## Crystals that contain silicon, calculated basal-plane product of resistivity and mean free path, Drude plasma energy and minimum optical phonon frequency

For 15 crystals that contain silicon, basal-plane product of resistivity and mean free path, Drude plasma energy and minimum optical phonon frequency were calculated with PBEsol using VASP 6.6.1. The results are tabulated below. Mean atomic masses follow from the chemical formulas and are not results of the calculations.

| crystal | basal-plane product of resistivity and mean free path (×10⁻¹⁶ Ω m²) | mean atomic mass (u) | Drude plasma energy (eV) | min. optical phonon at Γ (cm⁻¹) |
|---|---|---|---|---|
| HfMoSi (P3m1) | 10.97 | 100.84 | 4.3 | 128 |
| WSiGe (P4/nmm) | 49.53 | 94.85 | 2.8 | 125 |
| ZrTaSi2 (P4/mmm) | 12.93 | 82.09 | 4.3 | 85 |
| HfNbSi2 (R-3m) | 11.91 | 81.89 | 4.1 | 140 |
| ZrRu2Si2 (I4/mmm) | 15.48 | 69.91 | 5.0 | 105 |
| TaNbSi4 (P4/mmm) | 11.92 | 64.37 | 5.4 | 157 |
| ZrCu2Si2 (I4/mmm) | 25.20 | 54.90 | 3.1 | 150 |
| NiRuSi2 (P4mm) | 21.27 | 53.98 | 3.2 | 162 |
| ZrCo2Si2 (I4/mmm) | 16.35 | 53.05 | 4.4 | 174 |
| ZrVSi2 (P4/mmm) | 13.98 | 49.58 | 3.5 | 99 |
| Ti3MoSi2 (P-3m1) | 14.42 | 49.29 | 3.4 | 146 |
| TiNbSi2 (R-3m) | 12.45 | 49.24 | 3.7 | 196 |
| Nb2Si2CN (P4mm) | 9.62 | 44.67 | 5.8 | 147 |
| TiSi2 (I4/mmm) | 6.76 | 34.68 | 5.9 | 255 |
| CaSi2 (I4_1/amd) | 18.90 | 32.08 | 4.0 | 115 |

The Drude plasma energy and the basal-plane product of resistivity and mean free path largely run against each other: a higher Drude plasma energy usually comes with a smaller basal-plane product of resistivity and mean free path. An exception: the Drude plasma energy of ZrCo2Si2 is higher than that of TiNbSi2 (4.4 eV against 3.7 eV), whereas its basal-plane product of resistivity and mean free path is larger (16.35 ×10⁻¹⁶ Ω m² against 12.45 ×10⁻¹⁶ Ω m²). The basal-plane product of resistivity and mean free path is largest for WSiGe, at 49.53 ×10⁻¹⁶ Ω m², and smallest for TiSi2, at 6.76 ×10⁻¹⁶ Ω m².